Shown below are 15 films that contain silicon with their mean nearest-neighbour distance and surface energy. All values were calculated with MACE-MPA-0 using MACE.

| crystal | crystal structure | film | mean nearest-neighbour distance (Å) | surface energy (J/m²) |
|---|---|---|---|---|
| ZnSiN2(100) | Pna2_1 | 10.5 Å | 1.7821 | 1.883 |
| TiNiSi(001) | Pnma | 14.1 Å | 2.3920 | 2.468 |
| MoSiGe(100) | Pnma | 6.2 Å | 2.5307 | 1.791 |
| FePtSiGe(100) | P2_1 | 4.7 Å | 2.3747 | 0.984 |
| TaIrSi2(100) | Pmn2_1 | 4.1 Å | 2.4566 | 1.229 |
| Pd5PtSi3(010) | Amm2 | 16.7 Å | 2.4475 | 1.423 |
| CoNi2Si6(11-20) | P-3m1 | 3.8 Å | 2.3086 | 1.389 |
| ThCo2Si2(100) | I4/mmm | 8.0 Å | 2.3858 | 1.706 |
| TiCoSi(010) | Pnma | 7.3 Å | 2.3397 | 2.646 |
| CeCu2Si2(100) | I4/mmm | 8.1 Å | 2.5086 | 1.449 |
| DyMn2Si2(100) | I4/mmm | 3.9 Å | 2.4821 | 1.869 |
| VCoSi(010) | Pnma | 5.3 Å | 2.2905 | 2.646 |
| W3MoSi8(010) | Cmmm | 3.9 Å | 2.4949 | 2.189 |
| Ni2Si(110) | antifluorite | 5.6 Å | 2.2733 | 1.605 |
| SiGeO4(010) | P2_12_12 | 4.7 Å | 1.6648 | 0.593 |

Knowing the surface energy of a crystal in this table says little about its mean nearest-neighbour distance.